Each row of the table is one of 18 antimony-doped crystals, with its density of states near the Fermi level and substitution energy as obtained from LDA calculations in VASP.

| crystal | crystal structure | defect | DOS within 0.4 eV of the Fermi level (states/eV per atom) | substitution energy (eV) |
|---|---|---|---|---|
| TaNbVN3 | P3m1 | Sb-doped, cell of 24 atoms | 0.10 | 5.785 |
| Si5Sn3 | R3m | Sb-doped, +1.6% biaxial strain in the (0001) plane, cell of 32 atoms | 0.11 | 0.197 |
| Ge3Sn | R3m | Sb-doped, +0.5% biaxial strain in the (0001) plane, cell of 28 atoms | 0.15 | 0.495 |
| SiGe3Sn2 | P3m1 | Sb-doped, cell of 24 atoms | 0.16 | 0.540 |
| CdPbTe2 | R-3m | Sb-doped, cell of 28 atoms | 0.19 | 0.652 |
| Co3NiSi8 | Pm-3m | Sb-doped, cell of 24 atoms | 0.23 | 1.804 |
| Nb2CN | R-3m | Sb-doped, cell of 28 atoms | 0.34 | 5.842 |
| Si | I4_1/amd | Sb-doped, cell of 48 atoms | 0.38 | 0.703 |
| MoP | WC type | Sb-doped, cell of 36 atoms | 0.39 | 2.931 |
| NbSiC2 | P6_3mc | Sb-doped, cell of 32 atoms | 0.41 | 2.940 |
| MoN | P6_3/mmc | Sb-doped, cell of 32 atoms | 0.41 | 4.701 |
| InIrBi | half-Heusler | Sb-doped, cell of 24 atoms | 0.47 | -0.486 |
| Mg4P2Se | P4/mmm | Sb-doped, cell of 28 atoms | 0.49 | 2.954 |
| GeFe2O4 | spinel | Sb-doped, cell of 28 atoms | 0.54 | 1.869 |
| VO2 | P4_2/mnm | Sb-doped, cell of 24 atoms | 0.56 | 3.179 |
| ZrTiW2Si4 | Pmm2 | Sb-doped, cell of 32 atoms | 0.56 | 0.977 |
| AlRu | CsCl type | Sb-doped, cell of 32 atoms | 0.59 | 1.539 |
| Pd | fcc | Sb-doped, cell of 27 atoms | 1.44 | -2.057 |

Knowing the density of states near the Fermi level of a crystal in this set says little about its substitution energy. At 1.44 states/eV per atom, the density of states near the Fermi level of Sb-doped Pd is the highest in this set, while Sb-doped TaNbVN3 has the lowest density of states near the Fermi level, 0.10 states/eV per atom. Among the crystals, 3 contain tin. Their mean density of states near the Fermi level is 0.14 states/eV per atom, compared with 0.47 states/eV per atom for the remaining ones.

The energies listed are those of neutral defects, with atoms added or removed by exchange with the pure elements.